Shown below are 6 crystals of space group P-4m2 that contain sulfur with their maximum zone-centre phonon frequency without LO shift, minimum optical phonon frequency and minimum direct gap. All values were calculated with r2SCAN using VASP 6.6.1.

```
crystal,"max. phonon at Γ, no LO shift (cm⁻¹)",min. optical phonon at Γ (cm⁻¹),minimum direct gap (eV)
CdHgS2,278.7,31,0.607
Cd2TeS,231.1,42,0.920
Cd4TeS3,274.0,34,0.970
Cd2SeS,249.8,47,1.215
MgHgS2,349.0,52,1.515
Mg2SeS,333.4,109,3.476
```

The minimum direct gap ranges from 0.607 eV for CdHgS2 to 3.476 eV for Mg2SeS. The minimum optical phonon frequency generally follows the minimum direct gap. A larger minimum direct gap usually comes with a higher minimum optical phonon frequency, though not in every case. One counterexample is Cd4TeS3, whose minimum direct gap of 0.970 eV is larger than that of Cd2TeS (0.920 eV), although its minimum optical phonon frequency, 34 cm⁻¹, is lower than the 42 cm⁻¹ of Cd2TeS.